### Density and mean nearest-neighbour distance for crystals that contain oxygen

The table holds calculated density and mean nearest-neighbour distance. It covers 16 crystals that contain oxygen. The method is PBE, and the program is SIESTA 5.4.2. The mean atomic mass is derived from the formula, not from the calculations.

| crystal | structure | density (g/cm³) | mean atomic mass (u) | mean nearest-neighbour distance (Å) |
|---|---|---|---|---|
| TiSi3O8 | R-3m | 1.9 | 22 | 1.646 |
| LiMnPO4 | R-3 | 3.1 | 22 | 1.680 |
| Si3GeO8 | C2/m | 4.6 | 24 | 1.797 |
| Li2PdO2 | Immm | 4.7 | 30 | 1.982 |
| NaLiFe4O6 | P-3m1 | 4.7 | 29 | 2.115 |
| YNbO4 | P2/c | 5.5 | 41 | 1.984 |
| Sr2ZrRuO6 | P4/mcc | 5.7 | 46 | 2.150 |
| Sr2RuSnO6 | P4/mbm | 6.2 | 49 | 2.152 |
| La4N2O3 | P-6m2 | 6.3 | 70 | 2.457 |
| CaNb2PbO6 | P4/mmm | 6.6 | 53 | 2.183 |
| Ba2ZrRuO6 | Fm-3m | 6.6 | 56 | 2.210 |
| BaLa2Cu2O6 | I4/mmm | 6.7 | 58 | 2.158 |
| BaCu2PbO4 | Amm2 | 6.9 | 67 | 2.096 |
| TiIrO4 | P2_1/c | 7.8 | 51 | 1.960 |
| ScPb2BiO6 | Imm2 | 8.2 | 76 | 2.148 |
| Ba2Au3Bi3O8 | R32 | 9.6 | 101 | 2.347 |

A higher mean atomic mass tends to go with a larger mean nearest-neighbour distance. BaCu2PbO4 and Sr2RuSnO6 run against this tendency. The mean atomic mass of BaCu2PbO4 is higher, at 67 u against 49 u. Yet its mean nearest-neighbour distance is smaller, at 2.096 Å against 2.152 Å. A further case runs against the tendency. For TiIrO4, the mean atomic mass is 51 u, and for NaLiFe4O6 it is 29 u. The mean nearest-neighbour distance of TiIrO4 is smaller, at 1.960 Å compared to 2.115 Å for NaLiFe4O6. The mean nearest-neighbour distance ranges from 1.646 Å for TiSi3O8 to 2.457 Å for La4N2O3.